# Computed band gap, ionisation energy and surface energy for a set of films with (110) faces that contain oxygen

In this example we consider 10 films with (110) faces that contain oxygen. For each of them the band gap, ionisation energy and surface energy were calculated at the LDA level using VASP 6.6.1, and the results are collected in the following table.

| crystal | crystal structure | film | band gap (eV) | ionisation energy (eV) | surface energy (J/m²) |
|---|---|---|---|---|---|
| GaPO4(110) | C222_1 | 4.8 Å | 4.372 | 8.62 | 0.672 |
| HfSiO4(110) | I4_1/amd | 6.9 Å | 4.266 | 8.16 | 1.643 |
| SiO2(110) | rutile | 5.9 Å | 4.131 | 8.41 | 1.374 |
| HfO2(110) | rutile | 6.8 Å | 3.896 | 7.83 | 1.114 |
| Si2N2O(110) | Cmc2_1 | 14.0 Å | 3.697 | 6.96 | 2.111 |
| ZrO2(110) | I4_1/amd | 7.0 Å | 3.282 | 6.14 | 1.928 |
| Ta2O5(110) | Cmmm | 3.7 Å | 2.815 | 7.05 | 0.781 |
| NbBO4(110) | I4_1/amd | 6.5 Å | 2.776 | 8.14 | 1.797 |
| TiO2(110) | P4_2/mnm | 12.9 Å | 2.022 | 7.71 | 0.768 |
| CsKO(110) | half-Heusler | 11.7 Å | 1.147 | 2.53 | 0.249 |

Among these crystals, the ionisation energy is highest for GaPO4(110) and lowest for CsKO(110), with values of 8.62 eV and 2.53 eV respectively. There is a general tendency for the band gap to be larger where the ionisation energy is higher. Not every crystal fits this picture. For NbBO4(110) the ionisation energy is 8.14 eV, which is higher than the 6.96 eV of Si2N2O(110), but for Si2N2O(110) the band gap is 3.697 eV, and that of NbBO4(110), 2.776 eV, is smaller.